Comparing density of states near the Fermi level, Fermi velocity, lattice parameter a and density in crystals of space group F-43m that contain iridium

Here we look at 8 crystals of space group F-43m that contain iridium. For each one, the table gives the density of states near the Fermi level, Fermi velocity, lattice parameter a and density, calculated with PBEsol using GPAW. One point to remember is that some of these crystals exist only on paper. Calculations of this kind do not show whether they can all be made.

```
crystal   DOS within 0.2 eV of the Fermi level (states/eV per atom)  mean Fermi velocity (×10⁵ m/s)  a (Å)  density (g/cm³)
TiTaIrMo                                                      0.302                            4.81   6.27            13.93
MnInNiIr                                                      0.637                            3.87   6.13            12.16
ZrTiIrMo                                                      0.836                            3.63   6.36            11.04
TiIrWMo                                                       0.748                            3.62   6.21            14.41
TiVIrMo                                                       0.391                            3.20   6.10            11.33
TiAlAgIr                                                      0.848                            2.78   6.22            10.37
TiAlCuIr                                                      0.830                            2.76   6.04             9.95
AlCoCuIr                                                      1.025                            2.72   5.82            11.54
```

As a rule, crystals with a higher Fermi velocity also have a larger lattice parameter a, though the rule does not hold in every case. MnInNiIr does not follow this pattern. Its Fermi velocity of 3.87 ×10⁵ m/s is higher than the 2.78 ×10⁵ m/s of TiAlAgIr, yet its lattice parameter a, 6.13 Å, is smaller than that of TiAlAgIr (6.22 Å).